# Band gaps of crystals of three elements

Calculations with HSE06 in Quantum ESPRESSO 7.5 give the band gaps of the 11 crystals of three elements listed in the table below. The geometry of each crystal comes from an earlier relaxation with r2SCAN+D3(BJ), which is a different method from the one used here. Unlike the other columns, the mean atomic mass is not calculated but follows from the formula alone.

```
crystal,mean atomic mass (u),band gap (eV)
AlPS4 (I222),31.0,3.575
ZrHfS4 (P-1),66.3,1.578
ScHO2 (Cmc2_1),19.5,6.228
BeBrCl (Ima2),41.5,6.981
ZrHfS4 (C2/m),66.3,1.581
ZrHfS4 (P1),66.3,1.576
ZnPS3 (C2/m),38.5,3.148
ZrNCl (R-3m),46.9,2.754
ScAlCl6 (R3),35.6,5.262
ZrTiCl8 (P2),42.3,3.710
AlPO4 (I-42m),20.3,6.811
```

The mean atomic mass tends to run against the band gap. Crystals whose band gap is larger mostly show a lower mean atomic mass, though not in every case. One departure from the rule is found in BeBrCl, whose band gap of 6.981 eV is larger than the 3.575 eV of AlPS4, while its mean atomic mass of 41.5 u is higher than the 31.0 u of AlPS4.